Crystals of space group I-4 that contain nitrogen: mean nearest-neighbour distance, density and band gap

Below you'll find mean nearest-neighbour distance, density and band gap of 8 crystals of space group I-4 that contain nitrogen, as calculated with r2SCAN+D3(BJ) in the unnamed plane-wave code. Mean atomic mass in the table comes from the formula, not from the calculations.

```
crystal	mean nearest-neighbour distance (Å)	mean atomic mass (u)	density (g/cm³)	band gap (eV)
Ba2SiGeN4	2.024	53.93	6.001	2.81
ScGaIn2N4	2.025	50.04	5.929	1.92
AlGaIn2N4	1.964	47.80	6.154	1.39
Cd2SiGeN4	1.888	47.70	6.462	1.76
HfGe5N8	1.850	46.69	6.539	2.00
Al2GaInN4	1.927	36.82	5.236	2.61
Ca2SiGeN4	1.929	29.61	3.980	4.39
Mg2SiGeN4	1.845	25.67	3.874	4.09
```

By and large, the band gap is smaller for crystals whose density is higher. An exception shows up with HfGe5N8, whose density of 6.539 g/cm³ is higher than that of AlGaIn2N4 (6.154 g/cm³). Its band gap, 2.00 eV, is nonetheless larger than the 1.39 eV of AlGaIn2N4. For Mg2SiGeN4 the density is 3.874 g/cm³, the lowest in the set, whereas HfGe5N8 reaches 6.539 g/cm³, the highest.